## Crystals of space group P312: lattice parameter c and minimum direct gap

For 9 crystals of space group P312 we calculated lattice parameter c and minimum direct gap with PBE, using CP2K 2026.2, and collected the results in the table.

| crystal | c (Å) | minimum direct gap (eV) |
|---|---|---|
| PbSbPO6 | 5.4729 | 2.407 |
| LiNiClO6 | 4.7563 | 1.184 |
| LiNiBrO6 | 4.7976 | 0.963 |
| LaHfTaO6 | 5.1596 | 4.464 |
| LiNiIO6 | 4.8230 | 1.084 |
| BaGaAgF6 | 5.3410 | 2.766 |
| LaZrTaO6 | 5.1544 | 4.303 |
| CaHfMoO6 | 5.0198 | 2.722 |
| CaMoSnO6 | 5.0498 | 2.059 |

The minimum direct gap and the lattice parameter c tend to rise together: a larger minimum direct gap usually comes with a larger lattice parameter c. An exception appears with LaZrTaO6 (minimum direct gap 4.303 eV, lattice parameter c 5.1544 Å) and PbSbPO6 (minimum direct gap 2.407 eV, lattice parameter c 5.4729 Å): the crystal with the larger minimum direct gap, LaZrTaO6, has the smaller lattice parameter c. The 3 crystals that contain lithium have a mean minimum direct gap of 1.077 eV. The others average 3.120 eV.